**Crystals that contain cobalt: volume per atom, Young's modulus and bulk modulus**

None of the values below were measured. The volume per atom, Young's modulus and bulk modulus of these 8 crystals that contain cobalt were calculated with PET-OMat-S in UPET. Mean atomic mass comes straight from the formula rather than from the calculations.

```
crystal       structure  mean atomic mass (u)  volume per atom (Å³)  Young's modulus (GPa)  bulk modulus (GPa)
Co3Pd3Sb2          P4mm                 92.45                  14.8                    132                 137
Al2In2CoAu         R-3m                 89.92                  20.0                     84                  71
CoPdSiGe         Pmn2_1                 66.52                  14.1                    164                 154
CoCu3              R-3m                 62.39                  11.5                    156                 153
Co4SiGe3             Pm                 60.21                  12.9                    155                 157
Co7Ni             Fm-3m                 58.90                  10.8                    246                 170
Mg2CoNi4RhC2     I4/mmm                 46.92                  11.4                    198                 180
Co3NiB2            Fmm2                 42.85                   8.7                    294                 260
```

Looking at volume per atom alone, Al2In2CoAu leads with 20.0 Å³, and Co3NiB2 trails with 8.7 Å³. As a rule, volume per atom and mean atomic mass rise together in this table. Al2In2CoAu and Co3Pd3Sb2 go against this tendency. Al2In2CoAu has the larger volume per atom (20.0 Å³ against 14.8 Å³), yet its mean atomic mass is lower than that of Co3Pd3Sb2: 89.92 u compared with 92.45 u. On average, the volume per atom comes to 10.3 Å³ for the 3 crystals that contain nickel, and to 14.7 Å³ for the rest.